Films that contain titanium: ionisation energy, minimum direct gap, surface energy and electron affinity

The table below lists the ionisation energy, minimum direct gap, surface energy and electron affinity of 13 films that contain titanium, and every value in it was calculated with PBEsol in GPAW 26.7.0.

| crystal | crystal structure | film | ionisation energy (eV) | minimum direct gap (eV) | surface energy (J/m²) | electron affinity (eV) |
|---|---|---|---|---|---|---|
| BaTiSe3(11-20) | P3m1 | 9.0 Å | 3.96 | 0.909 | 0.061 | 3.16 |
| Rb2TiCl6(111) | Fm-3m | 5.7 Å | 6.74 | 2.307 | 0.069 | 4.44 |
| CsRbTiF6(11-20) | P3m1 | 12.1 Å | 7.77 | 4.551 | 0.256 | 3.22 |
| Ti3Zn2O8(0001) | R-3m | 14.1 Å | 6.61 | 2.414 | 0.302 | 4.37 |
| TiSnS4(110) | Imma | 12.5 Å | 6.02 | 0.524 | 0.334 | 5.58 |
| TiO2(10-11) | P3_121 | 3.9 Å | 7.48 | 2.700 | 0.536 | 4.78 |
| TiAg4S4(100) | I-42m | 11.8 Å | 5.67 | 0.896 | 0.542 | 4.81 |
| TiZnO3(0001) | R-3 | 4.6 Å | 6.05 | 3.130 | 0.686 | 3.29 |
| CaTiO3(001) | Pnma | 8.0 Å | 6.15 | 2.299 | 1.119 | 3.85 |
| Sr2TiSnO6(100) | I4/m | 8.4 Å | 6.25 | 2.535 | 1.162 | 3.72 |
| TiPdSi2(010) | Pmc2_1 | 4.8 Å | 4.75 | 0.210 | 1.437 | 4.57 |
| TiSiC2(11-20) | R3m | 9.5 Å | 4.29 | 0.969 | 2.077 | 3.53 |
| TiSi3C4(11-20) | P3m1 | 7.8 Å | 4.89 | 0.769 | 2.456 | 4.15 |

As a rule of thumb for this table, a higher ionisation energy mostly comes with a larger minimum direct gap, even if not every pair of crystals follows it. The comparison of Rb2TiCl6(111) with TiZnO3(0001) goes against the trend. Although Rb2TiCl6(111) has the higher ionisation energy of the two, 6.74 eV rather than 6.05 eV, its minimum direct gap is smaller: 2.307 eV against 3.130 eV. If we sort the table by minimum direct gap, CsRbTiF6(11-20) comes out on top with 4.551 eV, and TiPdSi2(010) sits at the bottom with 0.210 eV.